# Films with (10-10) faces: electron affinity, band gap and ionisation energy

Calculated electron affinity, band gap and ionisation energy of 8 films with (10-10) faces are given below. Method: WC. Program: GPAW. All crystal structures come from a prior relaxation with PBEsol.

| crystal | crystal structure | film | electron affinity (eV) | band gap (eV) | ionisation energy (eV) |
|---|---|---|---|---|---|
| ScAuO2(10-10) | P6_3/mmc | 5.6 Å | 3.00 | 2.464 | 5.464 |
| InAs(10-10) | wurtzite | 14.9 Å | 4.45 | 0.395 | 4.849 |
| ZnSe(10-10) | wurtzite | 3.4 Å | 3.18 | 2.518 | 5.694 |
| BP(10-10) | wurtzite | 8.3 Å | 4.25 | 0.713 | 4.958 |
| AlAs(10-10) | wurtzite | 13.9 Å | 3.95 | 1.405 | 5.351 |
| CdTe(10-10) | wurtzite | 11.9 Å | 4.02 | 1.281 | 5.300 |
| SiO2(10-10) | P3_221 | 11.4 Å | 4.77 | 2.635 | 7.408 |
| InSb(10-10) | wurtzite | 4.0 Å | 3.54 | 1.206 | 4.749 |

The largest electron affinity belongs to SiO2(10-10), at 4.77 eV. The smallest belongs to ScAuO2(10-10), at 3.00 eV. In this table, electron affinity does not follow band gap in any clear way.